Below are 8 bromine-doped crystals, each with its maximum gap near the Fermi level and distance to the site's neighbours as calculated with PBEsol in VASP.

| crystal | crystal structure | defect | max. gap near the Fermi level (eV) | mean distance to neighbours (Å) |
|---|---|---|---|---|
| TiO2 | Pnma | Br-doped, cell of 24 atoms | 2.8 | 2.553 |
| Mg3SeS2 | P3m1 | Br-doped, cell of 24 atoms | 2.3 | 2.849 |
| BaS | rock salt | Br-doped, cell of 32 atoms | 1.9 | 3.309 |
| MgCdS2 | R3m | Br-doped, cell of 28 atoms | 1.7 | 2.801 |
| MgZnO2 | P3m1 | Br-doped, cell of 36 atoms | 1.2 | 2.520 |
| MoTeS | – | Br-doped, sheet, cell of 36 atoms | 0.9 | 2.588 |
| Sc2PICl2 | – | Br-doped, sheet, cell of 24 atoms | 0.9 | 2.786 |
| In2Se3 | P6_1 | Br-doped, cell of 30 atoms | 0.9 | 2.927 |

Sorting by maximum gap near the Fermi level does not bring the distance to the site's neighbours into any clear order. The distance to the site's neighbours ranges from 2.520 Å for Br-doped MgZnO2 up to 3.309 Å for Br-doped BaS.